Below are heat capacity at 300 K, minimum optical phonon frequency, Grüneisen parameter and Young's modulus for 8 crystals that contain selenium. The values come from PET-OMAD-S calculations run in UPET.

\begin{tabular}{lrrrrr}
\hline
crystal & structure & isobaric heat capacity at 300 K (J/(K·mol of atoms)) & min. optical phonon at Γ (cm⁻¹) & Grüneisen parameter at 300 K & Young's modulus (GPa) \\
\hline
Cd3SnSe4 & P4/mmm & 25.22 & 28.8 & 1.962 & 72 \\
Zn2TeSe & R3m & 24.06 & 43.5 & 0.926 & 64 \\
RhSe2 & Pa-3 & 24.05 & 85.3 & 1.736 & 131 \\
HfSe2 & P2\_1/c & 23.97 & 58.1 & 0.421 & 96 \\
Cu3PSe4 & P-43m & 23.58 & 57.3 & 0.923 & 74 \\
Zn2SeS & P-4m2 & 23.25 & 78.1 & 0.787 & 80 \\
LiTlSe2 & I-42d & 23.24 & 42.9 & 0.334 & 32 \\
Be2TeSe & I-42d & 20.35 & 104.3 & 0.879 & 107 \\
\hline
\end{tabular}

Sorting by Young's modulus brings out a trend. A higher Young's modulus generally means a higher minimum optical phonon frequency. Against the trend, Cd3SnSe4 has a higher Young's modulus than Zn2TeSe, 72 GPa against 64 GPa, and a minimum optical phonon frequency that is lower, 28.8 cm⁻¹ against 43.5 cm⁻¹. The minimum optical phonon frequency ranges from 28.8 cm⁻¹ for Cd3SnSe4 to 104.3 cm⁻¹ for Be2TeSe.